**On the mean nearest-neighbour distance and density of crystals of four elements**

Calculations with SevenNet-l3i5+D3(BJ) in SevenNet yield the mean nearest-neighbour distance and density for 9 crystals of four elements. These values make up the table. No calculation enters the mean atomic mass. It is derived from the formula of each crystal.

```
crystal,mean nearest-neighbour distance (Å),density (g/cm³),mean atomic mass (u)
BaZnAsF (P4/nmm),2.6200,5.751,74.2
Zn3PbTe2Se2 (Cm),2.5713,6.058,102.1
MgCdSeS (R3m),2.4944,4.028,61.9
InCuP2Se6 (P-31c),2.3139,5.288,71.4
Sr2TaGaO6 (I4/m),2.1176,6.972,52.2
BaCaTi2O6 (R3m),2.0305,4.940,36.9
La2LuAlO6 (Pm),2.0230,6.547,57.6
BaMgTi2O6 (R3m),1.9701,4.675,35.3
CuHClF (R3m),1.5560,2.762,29.8
```

The mean nearest-neighbour distance and the mean atomic mass mostly rise together in this table. BaZnAsF and Zn3PbTe2Se2 form an exception. The mean nearest-neighbour distance of BaZnAsF (2.6200 Å) is larger than that of Zn3PbTe2Se2 (2.5713 Å). Even so, the mean atomic mass of BaZnAsF (74.2 u) is lower than that of Zn3PbTe2Se2 (102.1 u). Among these crystals, BaZnAsF reaches the largest mean nearest-neighbour distance. The crystal with the smallest mean nearest-neighbour distance is CuHClF.